## Calculated volume per atom and formation energy of crystals of space group C2/m

For 13 crystals of space group C2/m, the volume per atom and formation energy were calculated with r2SCAN+D3(BJ), using VASP 6.6.1. The results are given in the table below. The mean atomic masses are obtained from the formulas, not from the calculations.

```
crystal     volume per atom (Å³)  mean atomic mass (u)  formation energy (eV/atom)
AlB3Sb4                   20.000                 68.31                       0.379
HgSbAs                    26.962                132.42                       0.111
Sb6Te7Se2                 31.563                118.78                      -0.152
Sb4Te3Se3                 29.919                110.68                      -0.196
Sb2AsSe2                  26.423                 95.28                      -0.199
Sb2AsS2                   24.360                 76.51                      -0.260
SnSeS                     24.663                 76.58                      -0.502
Sb2AsO2                   19.999                 70.09                      -0.832
ScB3N4                     9.971                 16.68                      -1.088
HfSnSeS3                  23.650                 78.73                      -1.127
Ti2VTe2S4                 21.544                 58.90                      -1.181
Hf3SnSe2S6                23.390                 83.71                      -1.451
Hf4TiSe10                 24.482                103.44                      -1.505
```

In most cases, the crystals with a larger volume per atom are also those with a higher mean atomic mass. One exception concerns Sb2AsS2 and Hf3SnSe2S6. The volume per atom is larger for Sb2AsS2 (24.360 Å³) than for Hf3SnSe2S6 (23.390 Å³), while the mean atomic mass of Sb2AsS2, at 76.51 u, is lower than that of Hf3SnSe2S6, at 83.71 u. The tendency is also not followed by Ti2VTe2S4 relative to Sb2AsO2. At 21.544 Å³, the volume per atom of Ti2VTe2S4 is larger than that of Sb2AsO2 (19.999 Å³), whereas the mean atomic mass of Ti2VTe2S4, at 58.90 u, is lower than that of Sb2AsO2, at 70.09 u. For the 7 crystals that contain selenium, the volume per atom averages 26.299 Å³. The other crystals average 20.473 Å³. The volume per atom ranges from 9.971 Å³ for ScB3N4 to 31.563 Å³ for Sb6Te7Se2.

Whether all of these crystals can actually be made is not settled by calculations of this kind, and some exist only on paper.